Fermi velocities across crystals that contain hafnium

The table below collects the Fermi velocities for 11 crystals that contain hafnium, computed with optB88-vdW in CP2K 2026.2. One thing to keep in mind is that the structures were relaxed beforehand with a different method, PBE. Unlike the other columns, the mean atomic mass follows from the formula alone.

| crystal | structure | mean atomic mass (u) | mean Fermi velocity (×10⁵ m/s) |
|---|---|---|---|
| HfTaC2 | R-3m | 96 | 7.349 |
| HfVN2 | P-6m2 | 64 | 3.143 |
| ScHf2Nb | Pmm2 | 124 | 2.911 |
| HfMoCN | P3m1 | 75 | 3.814 |
| HfTaSnC | Pmm2 | 123 | 3.164 |
| HfAlC2 | R-3m | 57 | 4.515 |
| Hf2CuPt | P4/mmm | 154 | 3.528 |
| HfNbN2 | P-6m2 | 75 | 4.507 |
| HfWC2 | R-3m | 97 | 5.994 |
| HfRuN2 | P-6m2 | 77 | 2.720 |
| HfTaN2 | P-6m2 | 97 | 4.832 |

Sorting these crystals by Fermi velocity tells us nothing clear about their mean atomic mass.